This table holds calculated lattice parameter b and volume per atom for 6 crystals of space group Immm that contain chlorine. I ran the calculations in UPET 0.3.1 at the PET-MAD-S 1.6 level. Calculations of this kind do not show whether all of these crystals can be made, and some of them exist only on paper.

```
crystal,b (Å),volume per atom (Å³)
Cs3BrCl2,7.107,44.7
Rb2CdI3Cl,5.859,41.0
Rb2CdICl3,5.798,36.3
K3Na2Cl5,6.111,27.4
Na4AgBr2Cl3,5.748,23.6
Li4AgBr2Cl3,5.406,19.5
```

The lattice parameter b ranges from 5.406 Å for Li4AgBr2Cl3 to 7.107 Å for Cs3BrCl2. Where the volume per atom is larger, the lattice parameter b tends to be larger too. The tendency does not hold for Rb2CdI3Cl and K3Na2Cl5. The volume per atom of Rb2CdI3Cl is larger (41.0 Å³ against 27.4 Å³), but its lattice parameter b (5.859 Å) is smaller than that of K3Na2Cl5 (6.111 Å).